Below are minimum optical phonon frequency and volume per atom of 12 crystals that contain gallium, all computed with MACE-MPA-0 in MACE 0.3.16.

```
crystal             min. optical phonon at Γ (cm⁻¹)  volume per atom (Å³)
AlGaIn2S6 (Cm)                                 48.1                 21.70
Sc2AlGaO6 (P-6m2)                             119.2                 10.99
YGa4N5 (C2/m)                                -145.5                 11.07
Sc2GaN3 (Immm)                                 73.3                 10.85
Al2GaPt2 (P3m1)                                91.1                 16.31
La2AlGaS6 (C2/m)                              -34.7                 21.21
SmGa3Au (I-4m2)                               -26.2                 19.85
GaInAsN (Pm)                                   42.2                 19.46
GaIn5As6 (P-4m2)                               39.3                 28.73
AlGa2SbAs2 (Pm)                                47.5                 25.49
AlGa3P4 (P3m1)                                 65.8                 20.96
LuGa2BiO6 (P4/mmm)                           -203.0                 11.47
```

Of all entries, Sc2AlGaO6 has the highest minimum optical phonon frequency (119.2 cm⁻¹) and LuGa2BiO6 the lowest (-203.0 cm⁻¹). Here minimum optical phonon frequency says little about volume per atom.

In this table, a frequency below zero marks an imaginary mode and thus a structure that is not stable in this form.